**Table of band gaps for crystals that contain lithium**

The band gaps of 20 crystals that contain lithium are listed below. They were computed with GPAW 26.7.0, using PBE0@PBE. All structures had first been relaxed with PBE. The mean atomic mass depends only on the formula, not on the calculations.

```json
[
  {"crystal": "LiHF2", "structure": "R-3m", "mean atomic mass (u)": 11.49, "band gap (eV)": 11.114},
  {"crystal": "LiLuO2", "structure": "R-3m", "mean atomic mass (u)": 53.48, "band gap (eV)": 7.176},
  {"crystal": "LiTaO3", "structure": "R-3", "mean atomic mass (u)": 47.18, "band gap (eV)": 6.932},
  {"crystal": "Na3LiBr4", "structure": "P-43m", "mean atomic mass (u)": 49.44, "band gap (eV)": 6.132},
  {"crystal": "Li2ZnSiGeO6", "structure": "P2", "mean atomic mass (u)": 25.09, "band gap (eV)": 6.071},
  {"crystal": "LiAlAs2O7", "structure": "C2", "mean atomic mass (u)": 26.89, "band gap (eV)": 5.767},
  {"crystal": "CsLiNb2O6", "structure": "R3m", "mean atomic mass (u)": 42.17, "band gap (eV)": 5.511},
  {"crystal": "Na3LiI4", "structure": "P-43m", "mean atomic mass (u)": 72.94, "band gap (eV)": 5.504},
  {"crystal": "NaLiC2", "structure": "C2/c", "mean atomic mass (u)": 13.49, "band gap (eV)": 5.468},
  {"crystal": "NaLiO", "structure": "half-Heusler", "mean atomic mass (u)": 15.31, "band gap (eV)": 5.132},
  {"crystal": "Li7AuO4", "structure": "R-3m", "mean atomic mass (u)": 25.80, "band gap (eV)": 4.623},
  {"crystal": "LiNbO3", "structure": "P4/mbm", "mean atomic mass (u)": 29.57, "band gap (eV)": 4.286},
  {"crystal": "LiAgF2", "structure": "I-42d", "mean atomic mass (u)": 38.20, "band gap (eV)": 4.014},
  {"crystal": "CsLi6BiO6", "structure": "R-3m", "mean atomic mass (u)": 34.25, "band gap (eV)": 3.684},
  {"crystal": "Li2NbBiO6", "structure": "R-3", "mean atomic mass (u)": 41.18, "band gap (eV)": 3.342},
  {"crystal": "Li6AgBiO6", "structure": "R-3m", "mean atomic mass (u)": 32.46, "band gap (eV)": 2.658},
  {"crystal": "LiTaS3", "structure": "R3c", "mean atomic mass (u)": 56.81, "band gap (eV)": 2.358},
  {"crystal": "LiPd2BiO4", "structure": "P4/nmm", "mean atomic mass (u)": 61.59, "band gap (eV)": 2.265},
  {"crystal": "NaLiNbSbS6", "structure": "R3", "mean atomic mass (u)": 43.70, "band gap (eV)": 2.023},
  {"crystal": "Li3Sb", "structure": "P6_3/mmc", "mean atomic mass (u)": 35.65, "band gap (eV)": 1.570}
]
```

The band gap ranges from 1.570 eV for Li3Sb to 11.114 eV for LiHF2. Knowing the band gap of a crystal here says little about its mean atomic mass.